The table below lists the formation energy, volume per atom and band gap of 10 crystals that contain zirconium, as calculated with r2SCAN+D3(BJ)-ATM in the unnamed plane-wave code.

```
crystal    structure  formation energy (eV/atom)  volume per atom (Å³)  band gap (eV)
Zr3N4          I-43d                     −1.6099                  15.7          1.890
SrZrO3        I4/mcm                     −3.6286                  13.8          4.257
Li2MgZrO4      I-4m2                     −2.9890                   9.8          3.684
Zr2HfTiO8        I-4                     −3.6614                  11.0          3.870
NaLaZr2O6       Imm2                     −3.4871                  13.4          4.295
ZrO2          Pca2_1                     −3.7643                  11.3          4.415
ZrSO          P4/nmm                     −2.8584                  13.7          1.160
ZrHfO4            Pc                     −3.7896                  11.2          4.484
Zr2HfAlN        Cmcm                     −1.1050                  17.1          0.000
Zr3TiN4O2       Amm2                     −2.2951                  16.8          1.579
```

The largest volume per atom in the table belongs to Zr2HfAlN (17.1 Å³), the smallest to Li2MgZrO4 (9.8 Å³). Crystals with a larger volume per atom tend to have a higher formation energy as well, although the relation is not strict.

ZrO2 and Li2MgZrO4 form an exception: the larger volume per atom belongs to ZrO2 (11.3 Å³, compared with 9.8 Å³), whereas its formation energy (−3.7643 eV/atom) is lower than that of Li2MgZrO4 (−2.9890 eV/atom). The 3 crystals that contain nitrogen have a mean volume per atom of 16.5 Å³, compared with 12.0 Å³ for the others.